The table below lists the calculated degree of spin polarisation near the Fermi level and maximum atomic spin moment of 10 crystals that contain rhenium, obtained with r2SCAN in VASP 6.6.1. We used crystal structures relaxed earlier with PBE+D3(BJ).

```
crystal    structure  degree of spin polarisation (%)  max. spin moment of an atom (μB)
TiReSe2S2      P-6m2                            81.56                             0.656
ReMoTe4        P-6m2                            78.84                             1.000
ReWSe4         P-6m2                            75.37                             0.886
ReWSe3S         P3m1                            68.51                             0.837
ReMo2SeS5       P3m1                            66.19                             0.713
TiReSe3S        P3m1                            47.08                             0.533
NbReSe2S2       P3m1                            19.17                             0.520
VReTeSe3        P3m1                            17.56                             0.955
VReTeS3         P3m1                             4.56                             0.858
TaReTeSe3       P3m1                             3.08                             0.669
```

We find no consistent pattern linking the maximum atomic spin moment to the degree of spin polarisation near the Fermi level in this table.

Whether each of these crystals can be made is not something calculations like these reveal. Some of them exist only on paper.